**The density of states near the Fermi level and mean nearest-neighbour distance of crystals that contain iron**

The table below holds 9 crystals that contain iron. Its columns give the density of states near the Fermi level and mean nearest-neighbour distance. The values come from calculations with r2SCAN in GPAW. Note the difference in origin: the mean atomic mass is set by the formula, while the other values are calculated.

```
crystal    structure  DOS within 0.2 eV of the Fermi level (states/eV per atom)  mean nearest-neighbour distance (Å)  mean atomic mass (u)
FeCo         WC type                                                      1.669                                2.401                    57
FeSe       rock salt                                                      1.502                                2.628                    67
MnFeNiPt        P4mm                                                      0.810                                2.548                    91
ScFeCo          Imma                                                      0.536                                2.586                    53
FeCoPdPt        Pmmm                                                      0.454                                2.647                   104
BaZrFe2O6     P4/mmm                                                      0.444                                2.059                    44
FeCu2H6        Fm-3m                                                      0.393                                1.689                    21
FeSi       CsCl type                                                      0.312                                2.375                    42
AlFeCo2      Heusler                                                      0.293                                2.456                    50
```

The density of states near the Fermi level is highest for FeCo (1.669 states/eV per atom). It is lowest for AlFeCo2 (0.293 states/eV per atom). The density of states near the Fermi level and the mean atomic mass tend to go together. A higher density of states near the Fermi level mostly comes with a higher mean atomic mass. One exception is FeCo against FeCoPdPt. FeCo has the higher density of states near the Fermi level (1.669 states/eV per atom against 0.454 states/eV per atom). Yet its mean atomic mass is lower: 57 u against 104 u.